## Table of maximum gap near the Fermi level and change in volume per atom for point defects in crystals that contain caesium

Each row is one of 10 point defects in crystals that contain caesium. The columns give the maximum gap near the Fermi level and change in volume per atom. These are calculated values (PBEsol, Quantum ESPRESSO).

| crystal | crystal structure | defect | max. gap near the Fermi level (eV) | change in volume (%) |
|---|---|---|---|---|
| CsHSO4 | P2_1/c | N-doped, cell of 28 atoms | 4.443 | 1.53 |
| CsCdF3 | cubic perovskite | In-doped, cell of 35 atoms | 2.958 | 1.05 |
| Cs3BrCl2 | P-3m1 | O-doped, cell of 24 atoms | 2.876 | -2.67 |
| Cs2Mg2I3Br3 | Pm | 11.1% Te | 2.326 | -0.55 |
| Cs2InAgF6 | Fm-3m | 8.33% O | 1.578 | -2.67 |
| Cs2TiCl6 | Fm-3m | S-doped, cell of 36 atoms | 1.399 | 0.14 |
| CsAu3O2 | P-3m1 | 16.7% Ba | 1.287 | -3.08 |
| CsI3 | Pnma | S-doped, cell of 32 atoms | 1.207 | -0.05 |
| Cs2NiO2 | I4/mmm | Pt-doped, cell of 25 atoms | 0.988 | 1.05 |
| CsCuO | Cmcm | 8.33% F | 0.678 | 0.06 |

Of all crystals in the table, N-doped CsHSO4 has the largest maximum gap near the Fermi level (4.443 eV). CsCuO with 8.33% F has the smallest maximum gap near the Fermi level (0.678 eV). Maximum gap near the Fermi level and change in volume per atom seem unrelated in this set of crystals. Neither follows the other in a clear way.